Crystals of space group Pm that contain nitrogen: density, band gap, formation energy and mean nearest-neighbour distance

The table below lists the density, band gap, formation energy and mean nearest-neighbour distance of 7 crystals of space group Pm that contain nitrogen, all calculated with PBE in VASP 6.6.1.

```
crystal     density (g/cm³)  band gap (eV)  formation energy (eV/atom)  mean nearest-neighbour distance (Å)
Ta4NbWCN5             12.98           0.00                     -0.9520                                 2.08
Ti4Ru2C3N3             6.47           0.00                     -0.6034                                 2.06
GaIn5N6                6.56           0.00                      0.0364                                 2.11
Al4SbAs2N              3.94           0.00                     -0.3738                                 2.22
Ga4SbAs2N              5.42           0.00                     -0.1152                                 2.27
In4SbAs2N              5.72           0.00                      0.0120                                 2.46
Al3InN4                4.41           2.00                     -0.9676                                 1.93
```

- The largest mean nearest-neighbour distance in the table belongs to In4SbAs2N (2.46 Å), the smallest to Al3InN4 (1.93 Å).
- The mean nearest-neighbour distance and the formation energy go roughly hand in hand: a larger mean nearest-neighbour distance usually comes with a higher formation energy.
- Ga4SbAs2N and GaIn5N6 show that the rule can fail. The mean nearest-neighbour distance is larger for Ga4SbAs2N (2.27 Å) than for GaIn5N6 (2.11 Å), whereas the formation energy is lower for Ga4SbAs2N (-0.1152 eV/atom) than for GaIn5N6 (0.0364 eV/atom).
- Only one element differs between the members of the series Al4SbAs2N 2.22 Å, Ga4SbAs2N 2.27 Å, In4SbAs2N 2.46 Å, moving down a group, and the mean nearest-neighbour distance increases throughout.